Minimum direct gap, volume per atom and maximum zone-centre phonon frequency without LO shift of crystals that contain cadmium

Below are the minimum direct gap, volume per atom and maximum zone-centre phonon frequency without LO shift for 13 crystals that contain cadmium. All values were calculated with PBEsol using SIESTA.

| crystal | structure | minimum direct gap (eV) | volume per atom (Å³) | max. phonon at Γ, no LO shift (cm⁻¹) |
|---|---|---|---|---|
| Cd3HgSe4 | P3m1 | 0.2 | 28.7 | 204.48 |
| Zn2CdO3 | I-4m2 | 0.2 | 13.1 | 532.77 |
| MgZn2Cd3O6 | P31m | 0.3 | 13.9 | 551.11 |
| CdCu2SiTe4 | I-42m | 0.3 | 27.5 | 354.50 |
| Cd3HgTe4 | P3m1 | 0.4 | 34.5 | 167.81 |
| Cd2TeSe | P-4m2 | 0.5 | 31.3 | 175.71 |
| Cd4TeSe3 | P-43m | 0.5 | 29.9 | 185.94 |
| MgCdO2 | R3m | 0.7 | 14.2 | 546.85 |
| Mg3CdTeS3 | P3m1 | 1.0 | 25.9 | 374.34 |
| CdSiP2 | I-42d | 1.3 | 21.1 | 481.70 |
| MgCd3SeS3 | R3m | 1.5 | 24.8 | 339.31 |
| Ga2CdO4 | spinel | 1.7 | 11.6 | 693.03 |
| MgZn2CdS4 | Pm | 2.1 | 21.3 | 372.92 |

A higher maximum zone-centre phonon frequency without LO shift mostly goes with a smaller volume per atom in this table. MgZn2Cd3O6 goes against this tendency. Its maximum zone-centre phonon frequency without LO shift is higher than that of Zn2CdO3 (551.11 cm⁻¹ against 532.77 cm⁻¹), yet its volume per atom, 13.9 Å³, is larger than the 13.1 Å³ of Zn2CdO3. Looking at the maximum zone-centre phonon frequency without LO shift column, the highest value belongs to Ga2CdO4 (693.03 cm⁻¹) and the lowest to Cd3HgTe4 (167.81 cm⁻¹). Splitting the table, the 4 crystals that contain oxygen give a mean maximum zone-centre phonon frequency without LO shift of 580.94 cm⁻¹ and the remaining ones 295.19 cm⁻¹.

Keep in mind that some of these crystals exist only on paper. Whether each of them can be made is not something these calculations tell us.